Calculated density of states near the Fermi level and work function of films that contain zirconium

For this part of the work we calculated the density of states near the Fermi level and work function of 10 films that contain zirconium, using PBE as implemented in CP2K 2026.2, and the results are collected in the table below. All calculations start from structures that had previously been relaxed with PBEsol.

```
crystal,crystal structure,film,DOS within 0.2 eV of the Fermi level (states/eV per atom),work function (eV)
ZrHfN2(100),Pmmn,4.7 Å,0.60,3.61
LuZrHf2(11-20),P-6m2,9.7 Å,1.05,3.04
ZrPtSi2(010),Pmc2_1,13.9 Å,0.66,2.99
Zr4CN(010),Cmmm,7.7 Å,0.82,3.10
ZrRuP(10-10),P-62m,11.1 Å,0.67,3.54
Zr2N(001),rutile,4.9 Å,0.95,3.29
ZrHfSi2(010),Pmc2_1,15.7 Å,0.55,3.98
ZrHf2MoPb2(001),Immm,15.1 Å,0.57,4.15
ZrNbC2(11-20),R-3m,8.0 Å,0.29,3.55
Zr2SnC(11-20),P6_3/mmc,6.7 Å,0.67,3.24
```

Among these crystals, ZrHf2MoPb2(001) has the largest work function, at 4.15 eV, while ZrPtSi2(010) has the smallest, at 2.99 eV. In most cases, the crystals whose density of states near the Fermi level is higher are those whose work function is smaller.

This tendency does not hold everywhere. Zr2N(001) has a higher density of states near the Fermi level than ZrPtSi2(010) (0.95 states/eV per atom against 0.66 states/eV per atom), yet its work function of 3.29 eV is larger than the 2.99 eV of ZrPtSi2(010). If we group together the 4 crystals that contain hafnium, their mean work function comes to 3.70 eV, while the other crystals average 3.29 eV.